### Change in volume per atom and distance to the site's neighbours of fluorine-doped crystals

For 12 fluorine-doped crystals, the table gives the change in volume per atom and distance to the site's neighbours as calculated with MACE-MPA-0 in MACE.

| crystal | crystal structure | defect | change in volume (%) | mean distance to neighbours (Å) |
|---|---|---|---|---|
| MgZnO2 | R-3m | F-doped, cell of 28 atoms | 2.1 | 2.2919 |
| LaCuO2 | R-3m | F-doped, cell of 32 atoms | 0.2 | 1.8387 |
| ZnO | wurtzite | F-doped, cell of 36 atoms | 1.6 | 2.2219 |
| SiO2 | P4_2/mnm | F-doped, cell of 24 atoms | 2.6 | 1.9929 |
| BaO | rock salt | F-doped, cell of 32 atoms | 1.8 | 2.9144 |
| SiGeN2O | Cm | F-doped, cell of 30 atoms | 0.6 | 1.7873 |
| WO3 | ReO3 type | F-doped, cell of 32 atoms | 0.8 | 2.0318 |
| CsH | CsCl type | F-doped, cell of 32 atoms | -1.3 | 3.2870 |
| ScAl2GaO6 | Imm2 | F-doped, cell of 40 atoms | 0.5 | 2.1317 |
| ScInCu2O4 | C2/m | F-doped, −0.75% biaxial strain in the (001) plane, cell of 32 atoms | 0.6 | 1.8748 |
| SrNi4O8 | R-3m | F-doped, cell of 26 atoms | 1.1 | 2.1582 |
| AlInO3 | R32 | F-doped, cell of 40 atoms | 0.6 | 2.1861 |

Comparing the change in volume per atom with the distance to the site's neighbours does not reveal any clear pattern here. Of all the crystals listed, F-doped CsH has the largest distance to the site's neighbours (3.2870 Å) and F-doped SiGeN2O the smallest (1.7873 Å).